The table lists the band gap, mean nearest-neighbour distance and density of 15 crystals of space group P3m1 that contain oxygen, all calculated with PBEsol in GPAW 26.7.0.

<table>
<tr><th>crystal</th><th>band gap (eV)</th><th>mean nearest-neighbour distance (Å)</th><th>density (g/cm³)</th></tr>
<tr><td>HfTiSn2O8</td><td>3.9</td><td>1.87</td><td>2.9</td></tr>
<tr><td>HfTi3O8</td><td>3.5</td><td>1.82</td><td>2.4</td></tr>
<tr><td>HfSn3O8</td><td>2.4</td><td>1.92</td><td>3.2</td></tr>
<tr><td>Mg3ZnO4</td><td>2.1</td><td>1.98</td><td>3.5</td></tr>
<tr><td>Zn4SiGeO8</td><td>1.9</td><td>1.82</td><td>5.3</td></tr>
<tr><td>LiAlO2</td><td>1.9</td><td>1.78</td><td>2.7</td></tr>
<tr><td>MgCo2O3</td><td>0.0</td><td>1.93</td><td>4.7</td></tr>
<tr><td>YAuTeO</td><td>0.0</td><td>2.39</td><td>8.0</td></tr>
<tr><td>LaAgTeO</td><td>0.0</td><td>2.43</td><td>6.5</td></tr>
<tr><td>ZnCuO2</td><td>0.0</td><td>1.94</td><td>5.8</td></tr>
<tr><td>Cd2SO</td><td>0.0</td><td>2.27</td><td>5.7</td></tr>
<tr><td>CdHgO2</td><td>0.0</td><td>2.21</td><td>8.5</td></tr>
<tr><td>AlAuO2</td><td>0.0</td><td>1.90</td><td>8.4</td></tr>
<tr><td>YCuTeO</td><td>0.0</td><td>2.22</td><td>6.0</td></tr>
<tr><td>YAgTeO</td><td>0.0</td><td>2.36</td><td>6.3</td></tr>
</table>

No crystal in the table had a mean nearest-neighbour distance above that of LaAgTeO, which was 2.43 Å, or below that of LiAlO2, which was 1.78 Å. Where the band gap was larger, the mean nearest-neighbour distance was usually smaller. One counterexample was Mg3ZnO4, whose band gap of 2.1 eV was larger than that of AlAuO2, at 0.0 eV. Its mean nearest-neighbour distance, 1.98 Å, was nevertheless larger than the 1.90 Å found for AlAuO2. The mean nearest-neighbour distance increased at every step down the group in the series YCuTeO 2.22 Å, YAgTeO 2.36 Å, YAuTeO 2.39 Å. Band gaps calculated with PBEsol are usually smaller than measured ones.